## Crystals that contain silicon: maximum zone-centre phonon frequency without LO shift and transverse speed of sound

The table below lists the maximum zone-centre phonon frequency without LO shift and transverse speed of sound of 9 crystals that contain silicon, which we calculate with LDA in GPAW 26.7.0.

| crystal | structure | max. phonon at Γ, no LO shift (cm⁻¹) | transverse speed of sound (km/s) |
|---|---|---|---|
| Y2Ni2SiTe | R3m | 282.75 | 2.857 |
| HfSiC2 | P3m1 | 792.67 | 2.930 |
| NbSiC2 | P-4m2 | 709.39 | 3.144 |
| Si5Sn3 | P-4m2 | 429.06 | 3.191 |
| RuSi | P2_13 | 452.49 | 3.632 |
| RuSi | CsCl type | 238.35 | 3.704 |
| VSiGe | I4mm | 342.07 | 4.522 |
| MoSiGe | I4mm | 365.32 | 4.589 |
| TiSiO4 | Cmmm | 870.20 | 5.947 |

Sorting by transverse speed of sound does not bring the maximum zone-centre phonon frequency without LO shift values into any clear order. With 3.144 km/s and 3.191 km/s, NbSiC2 and Si5Sn3 hardly differ in transverse speed of sound. Their maximum zone-centre phonon frequencies without LO shift, 709.39 cm⁻¹ and 429.06 cm⁻¹, differ clearly. TiSiO4 shows the highest transverse speed of sound in the table, at 5.947 km/s, while Y2Ni2SiTe has the lowest, at 2.857 km/s.